The table below collects the distance to the site's neighbours and density of states near the Fermi level for 15 point defects in crystals that contain zinc, computed with PBEsol in the unnamed plane-wave code.

```
crystal	crystal structure	defect	mean distance to neighbours (Å)	DOS within 0.4 eV of the Fermi level (states/eV per atom)
ZnCuS2	P3m1	5.56% P, +2% biaxial strain in the (0001) plane	2.310	0.56
BaZn2P2	I4/mmm	25% Ga	2.453	0.23
MnZnNi6	P4/mmm	Cu-doped, cell of 32 atoms	2.473	1.23
Zn6Ni5Au	Pmmm	Co-doped, cell of 24 atoms	2.547	0.40
ZnFe2Ni3	P4/mmm	8.33% Pt	2.577	0.70
Lu2Zn17	R-3m	Ga-doped, cell of 38 atoms	2.601	0.22
ZnCu	R-3m	In-doped, cell of 32 atoms	2.684	0.27
Th2Zn	I4/mcm	25% Cd	2.751	1.12
LiZn3CdPt3	P-4m2	Na-doped, cell of 32 atoms	2.762	0.33
BaZnPdSb2	P4/nmm	Pb-doped, cell of 30 atoms	2.796	0.29
Ti2ZnPd	P4/mmm	Pt-doped, −1% biaxial strain in the (001) plane, cell of 32 atoms	2.883	1.06
ZnSnTeSe	R3m	Bi-doped, cell of 28 atoms	3.016	0.26
HfZn2	cubic Laves	Zr-doped, cell of 24 atoms	3.038	0.93
Zn3CdAg3Sn	Pmm2	Ga-doped, cell of 32 atoms	3.093	0.29
Ac2ZnPb	Heusler	La-doped, cell of 32 atoms	3.401	0.90
```

There is no obvious connection in this table between the distance to the site's neighbours of a crystal and its density of states near the Fermi level. Now ZnFe2Ni3 with 8.33% Pt and Ga-doped Lu2Zn17 are almost equal in distance to the site's neighbours, 2.577 Å and 2.601 Å, yet their density of states near the Fermi level differs clearly, 0.70 states/eV per atom against 0.22 states/eV per atom. If we look down the density of states near the Fermi level column, Cu-doped MnZnNi6 has the highest density of states near the Fermi level, 1.23 states/eV per atom, while Ga-doped Lu2Zn17 has the lowest density of states near the Fermi level, 0.22 states/eV per atom.